For 20 crystals that contain titanium, we calculated the minimum direct gap, effective electron mass, density and mean nearest-neighbour distance. The calculations used PBEsol and were carried out in CP2K 2026.2.

```
crystal	structure	minimum direct gap (eV)	electron mass (mₑ)	density (g/cm³)	mean nearest-neighbour distance (Å)
Sr3Ti2SnO9	P4/mmm	2.22	0.594	5.5	2.124
TiGe2SnO6	Fm-3m	1.79	0.281	5.5	2.109
Sr2TiPbO6	I4/m	1.64	0.378	6.5	2.104
HfTiPb2O6	R3m	2.52	0.954	9.3	2.096
Ti2Ge3SnO9	P4/mmm	2.03	0.279	5.3	2.086
NaLaTi2O6	P4/mmm	2.12	0.567	5.1	2.080
LaTi2CuO6	P4/mmm	1.26	0.570	5.7	2.072
NaLaTiO4	I4mm	2.18	0.670	5.1	2.066
SrTiO3	R3m	2.44	0.651	5.1	2.059
LaTiAgO4	I4mm	2.22	0.818	6.6	2.055
ZrHf2TiO8	Cm	3.10	0.986	6.5	1.997
Hf3TiO8	C222	3.06	0.899	7.5	1.996
Sc2Ti2O7	Fd-3m	2.26	1.034	4.2	1.981
ZrTiGe2O6	Pmm2	2.14	0.419	4.8	1.958
HfTi3O8	C222	2.25	0.638	5.2	1.937
TiGe3O8	P2/m	1.09	0.343	5.5	1.915
TiO2	P4_2/nmc	2.43	0.673	4.5	1.894
TiSiO4	Pmn2_1	1.62	1.129	4.2	1.828
HfTi2O6	C222	3.82	1.201	3.3	1.819
TiSiGeO6	P2	4.20	2.680	2.7	1.691
```

The effective electron mass spans a range from 0.279 mₑ for Ti2Ge3SnO9 to 2.680 mₑ for TiSiGeO6. The effective electron mass and the minimum direct gap mostly move together. A larger effective electron mass usually comes with a larger minimum direct gap. Compare TiSiO4 with HfTi3O8. The effective electron mass is 1.129 mₑ for TiSiO4 and 0.638 mₑ for HfTi3O8. The minimum direct gap is 1.62 eV for TiSiO4 and 2.25 eV for HfTi3O8. So TiSiO4 has the larger effective electron mass but the smaller minimum direct gap. Among the crystals, 3 contain tin. Their mean effective electron mass is 0.385 mₑ, compared with 0.859 mₑ for the others.